Results for crystals of three elements (elastic constant C13, band gap, density and volume per atom)

The table lists 13 crystals of three elements with their elastic constant C13, band gap, density and volume per atom. Every value comes from my SG4 calculations in VASP.

| crystal | structure | C13 (GPa) | band gap (eV) | density (g/cm³) | volume per atom (Å³) |
|---|---|---|---|---|---|
| Ga2In5N7 | R3m | 87.98 | 0.0 | 6.74 | 14.283 |
| Ga2TeSe2 | I4_1md | 9.08 | 1.6 | 5.05 | 27.938 |
| Ga2TeS2 | I4_1md | 12.13 | 2.0 | 4.41 | 24.913 |
| Ga2In5As7 | R3m | 34.91 | 0.0 | 5.53 | 26.559 |
| ScCuSe2 | I-42d | 63.30 | 1.1 | 4.70 | 23.537 |
| AlAgTe2 | P-4m2 | 43.46 | 0.6 | 5.43 | 29.793 |
| Ca2MgO3 | P-3m1 | 66.28 | 3.9 | 3.46 | 12.183 |
| Ga2In5Sb7 | R3m | 27.18 | 0.0 | 5.66 | 32.809 |
| Al2CoRu | P4/mmm | 143.16 | 0.0 | 7.22 | 12.300 |
| HfCdN2 | I4_1/amd | 137.50 | 0.6 | 10.62 | 12.469 |
| MgGeN2 | I-42d | 139.30 | 2.6 | 4.44 | 11.687 |
| Sc2AlGa | P4/mmm | 73.52 | 0.0 | 4.18 | 18.547 |
| Sc2GaAg | P4/mmm | 75.81 | 0.0 | 5.85 | 18.995 |

As far as I can see, volume per atom tends to drop as elastic constant C13 rises in this set. An exception I noticed is Ga2In5N7: its elastic constant C13 of 87.98 GPa is above the 66.28 GPa of Ca2MgO3, but its volume per atom, 14.283 Å³, is larger than the 12.183 Å³ I get for Ca2MgO3. I get the highest elastic constant C13 for Al2CoRu (143.16 GPa) and the lowest elastic constant C13 for Ga2TeSe2 (9.08 GPa).